The table lists the volume per atom, band gap, density and formation energy of 13 crystals of space group Cmc2_1, calculated with r2SCAN in the unnamed plane-wave code.

| crystal | volume per atom (Å³) | band gap (eV) | density (g/cm³) | formation energy (eV/atom) |
|---|---|---|---|---|
| Ba2YInTe5 | 37.2 | 1.1 | 5.5 | -1.5803 |
| Ag2SiSe3 | 24.7 | 1.0 | 5.4 | -0.3204 |
| Ga3P2N | 16.8 | 1.9 | 4.7 | -0.4590 |
| Ti2SN2 | 18.0 | 1.6 | 2.9 | -1.4683 |
| Cd2HgS3 | 25.6 | 1.0 | 5.6 | -0.6250 |
| Si3SnC2 | 14.0 | 0.0 | 4.5 | 0.3509 |
| ZnPbF4 | 13.9 | 5.0 | 6.9 | -2.5760 |
| TaAlO4 | 11.9 | 3.8 | 6.3 | -2.9504 |
| Ag2SnTe2Se | 31.6 | 0.2 | 5.9 | -0.1914 |
| Ba2CdAs2 | 32.9 | 0.8 | 5.4 | -1.1651 |
| SiGe3Sn2 | 25.9 | 0.2 | 5.2 | 0.0486 |
| SrZnF4 | 13.7 | 5.1 | 4.6 | -3.4008 |
| Ga3Sb2As | 26.7 | 0.2 | 5.5 | -0.2751 |

A higher formation energy mostly goes with a smaller band gap in this table. The tendency does not hold for Ga3P2N and Ba2YInTe5. Although Ga3P2N has a higher formation energy, -0.4590 eV/atom against -1.5803 eV/atom, its band gap of 1.9 eV is larger than the 1.1 eV of Ba2YInTe5. The values of band gap span from 5.1 eV for SrZnF4 down to 0.0 eV for Si3SnC2.